The change in volume per atom, maximum gap near the Fermi level and distance to the site's neighbours of 13 indium-doped crystals are given below. Each value is a calculated result. The calculations used r2SCAN+D3(BJ) in the unnamed plane-wave code.

\begin{tabular}{lrrrrr}
\hline
crystal & crystal structure & defect & change in volume (\%) & max. gap near the Fermi level (eV) & mean distance to neighbours (Å) \\
\hline
Hf2SnSe3S3 & P3m1 & In-doped, cell of 36 atoms & -0.9 & 0.8 & 2.618 \\
As2Te3 & R-3m & In-doped, cell of 35 atoms & -0.8 & 0.2 & 2.827 \\
ZrPdSn & half-Heusler & In-doped, cell of 24 atoms & 0.2 & 0.6 & 2.759 \\
MgGeP2 & I-42d & In-doped, cell of 40 atoms & 0.4 & 1.7 & 2.560 \\
Si3SnO8 & Immm & In-doped, cell of 48 atoms & 0.7 & 4.7 & 2.042 \\
SiSe2 & Ibam & In-doped, cell of 48 atoms & 0.8 & 2.1 & 2.578 \\
AlGa7Se5S3 & P3m1 & In-doped, cell of 48 atoms & 0.9 & 1.6 & 2.542 \\
ZnGeAs2 & I-42d & In-doped, cell of 40 atoms & 1.0 & 0.7 & 2.583 \\
MgSnAsP & I2\_12\_12\_1 & In-doped, cell of 40 atoms & 1.1 & 1.2 & 2.610 \\
Zn3CdSe2S2 & Cm & In-doped, +2.4\% biaxial strain in the (11-20) plane, cell of 32 atoms & 1.4 & 1.4 & 2.660 \\
ScZn3AlO6 & R3m & In-doped, cell of 44 atoms & 1.9 & 2.1 & 2.095 \\
ZnSnAs2 & I-42d & In-doped, cell of 32 atoms & 2.5 & 0.3 & 2.627 \\
MgGeN2 & Pna2\_1 & In-doped, cell of 32 atoms & 2.8 & 2.9 & 2.102 \\
\hline
\end{tabular}

The largest maximum gap near the Fermi level belongs to In-doped Si3SnO8, with 4.7 eV. The smallest belongs to In-doped As2Te3, with 0.2 eV. Crystals with a larger maximum gap near the Fermi level mostly have a smaller distance to the site's neighbours. This is a tendency, not a strict rule. An exception: In-doped Zn3CdSe2S2 has a maximum gap near the Fermi level of 1.4 eV, above the 0.7 eV of In-doped ZnGeAs2. Its distance to the site's neighbours, 2.660 Å, is larger than the 2.583 Å of In-doped ZnGeAs2.